# Calculated formation energy, density and mean nearest-neighbour distance for crystals of space group C2/m

Here are calculated formation energy, density and mean nearest-neighbour distance for 17 crystals of space group C2/m. The calculations were done with PET-OMat-S in UPET. Mean atomic masses are not from the calculations but from the formulas.

| crystal | formation energy (eV/atom) | mean atomic mass (u) | density (g/cm³) | mean nearest-neighbour distance (Å) |
|---|---|---|---|---|
| Co2Cu | 0.099 | 60.5 | 9.0 | 2.451 |
| AgPTe3 | 0.081 | 104.3 | 5.8 | 2.614 |
| Si3C2 | 0.294 | 21.7 | 2.9 | 1.804 |
| Nb2Mo3 | −0.069 | 94.7 | 9.4 | 2.762 |
| AgMo7 | 0.245 | 97.4 | 10.1 | 2.694 |
| BaNi2GeAs | −0.555 | 80.5 | 6.5 | 2.557 |
| W5Mo3N8 | −0.353 | 82.4 | 13.4 | 2.174 |
| GaIn3N4 | 0.218 | 58.8 | 7.9 | 2.218 |
| Al5Co2Pt3 | −0.804 | 83.8 | 10.3 | 2.526 |
| Ti6C5N | −1.050 | 30.1 | 5.0 | 2.159 |
| ZrW5N6 | −0.235 | 91.2 | 13.6 | 2.089 |
| TiTa2C3 | −0.770 | 74.3 | 11.3 | 2.192 |
| TiW2 | −0.065 | 138.5 | 14.2 | 2.711 |
| Pb2TeSe | −0.478 | 155.2 | 7.9 | 3.165 |
| FeNi2B3 | −0.271 | 34.3 | 7.1 | 1.957 |
| Fe3Co2 | −0.034 | 57.1 | 8.3 | 2.449 |
| Cd4Te2SeS | −0.361 | 102.0 | 6.6 | 2.869 |

The highest formation energy in the table belongs to Si3C2 (0.294 eV/atom), the lowest to Ti6C5N (−1.050 eV/atom). Between formation energy and mean atomic mass there is no clear pattern in this table. The 3 crystals that contain titanium have a mean formation energy of −0.628 eV/atom. The others average −0.159 eV/atom.